We calculated the mean nearest-neighbour distance and density of 13 crystals that contain zinc with SevenNet-0+D3(BJ), using SevenNet 0.13.0, and collect the results in the table below. The mean atomic mass is included for reference and is fixed by the formula, independent of the calculations.

```
crystal               mean atomic mass (u)  mean nearest-neighbour distance (Å)  density (g/cm³)
Mg2Zn2SiGeO8 (Cm)                       29                                 1.78            4.243
Zn2NCl (P3m1)                           45                                 2.06            4.388
MgZn2O3 (P2/m)                          34                                 2.13            5.760
Zn5CdS6 (Amm2)                          53                                 2.26            4.019
ZnS (P6_3mc)                            49                                 2.33            4.145
ZnS (R3m)                               49                                 2.33            4.145
CdZnS2 (P3m1)                           60                                 2.38            4.515
ZnCu2GeSe4 (I-42m)                      73                                 2.40            5.578
ZnCd2S3 (Imm2)                          64                                 2.40            4.608
Mg2ZnCdSeS3 (Cm)                        50                                 2.42            3.611
MgZn2CdTe2Se2 (Cmm2)                    85                                 2.56            5.097
Zn2CdHgTe2Se2 (Cmm2)                   107                                 2.58            6.228
ZnHgI4 (P-4m2)                         129                                 2.74            5.663
```

A larger mean nearest-neighbour distance is, for most of the crystals, accompanied by a higher mean atomic mass. For Mg2ZnCdSeS3 and CdZnS2 the trend is reversed: Mg2ZnCdSeS3 has the larger mean nearest-neighbour distance of the two (2.42 Å against 2.38 Å), while its mean atomic mass is lower (50 u against 60 u).